Listed below are 14 films that contain silicon with their mean nearest-neighbour distance and surface energy. All values were computed with PET-OMat-S using UPET.

| crystal | crystal structure | film | mean nearest-neighbour distance (Å) | surface energy (J/m²) |
|---|---|---|---|---|
| LaRu3SiSb(11-20) | P-6m2 | 8.6 Å | 2.60 | 1.413 |
| ZrSi(010) | Pnma | 5.7 Å | 2.56 | 1.767 |
| ZrVSi2(100) | Pmn2_1 | 3.7 Å | 2.50 | 1.827 |
| CoSi2(311) | fluorite | 4.8 Å | 2.28 | 1.854 |
| HfFeSi(010) | Pnma | 3.9 Å | 2.33 | 2.275 |
| W3Si4Ge2(100) | Fmm2 | 9.2 Å | 2.56 | 1.806 |
| CaLi4MgSi2(11-20) | R3m | 4.5 Å | 2.65 | 0.605 |
| Co2Si(100) | Pnma | 9.8 Å | 2.31 | 2.341 |
| Ge2SiN4(010) | P2_1/m | 4.5 Å | 1.74 | 2.233 |
| Mg2Si(110) | antifluorite | 8.9 Å | 2.70 | 0.762 |
| Mg4SiGe(11-20) | R-3m | 9.0 Å | 2.71 | 0.741 |
| Ni2SiGe(010) | Pmn2_1 | 15.7 Å | 2.33 | 1.532 |
| Cr3Si(110) | Fm-3m | 4.0 Å | 2.42 | 2.296 |
| WSiGe(001) | Cmcm | 9.3 Å | 2.58 | 1.671 |

Extremes of mean nearest-neighbour distance: maximum 2.71 Å (Mg4SiGe(11-20)), minimum 1.74 Å (Ge2SiN4(010)). A higher surface energy mostly goes with a smaller mean nearest-neighbour distance in these crystals. Counter to this, W3Si4Ge2(100) combines a higher surface energy than Ni2SiGe(010) (1.806 J/m² against 1.532 J/m²) with a larger mean nearest-neighbour distance (2.56 Å against 2.33 Å). Similar surface energy does not imply similar mean nearest-neighbour distance: HfFeSi(010) and Ge2SiN4(010) have values of surface energy of 2.275 J/m² and 2.233 J/m², yet values of mean nearest-neighbour distance of 2.33 Å and 1.74 Å.